Crystals that contain yttrium: density of states near the Fermi level and density

Calculation setup: LDA, code VASP 6.6.1. The table gives density of states near the Fermi level and density for 11 crystals that contain yttrium.

| crystal | structure | DOS within 0.2 eV of the Fermi level (states/eV per atom) | density (g/cm³) |
|---|---|---|---|
| YFeAsO | P4/nmm | 0.48 | 6.7 |
| Sm2YZn4Cd | R-3m | 2.45 | 7.8 |
| Li2Y | cubic Laves | 0.86 | 2.6 |
| YSc2N3 | P-3m1 | 0.03 | 5.1 |
| YSe | rock salt | 0.48 | 6.2 |
| Y2ScNb | Pmm2 | 1.20 | 5.5 |
| Y3CuN | Pm-3m | 1.20 | 5.7 |
| KYAl8 | C2/m | 0.30 | 2.8 |
| YIr2Si2 | I4/mmm | 0.34 | 11.0 |
| YInPt | P-62m | 0.66 | 10.7 |
| YGe2 | P6/mmm | 0.47 | 6.4 |

The highest density of states near the Fermi level in the table belongs to Sm2YZn4Cd (2.45 states/eV per atom), the lowest to YSc2N3 (0.03 states/eV per atom). Density and density of states near the Fermi level show no clear relation in this table.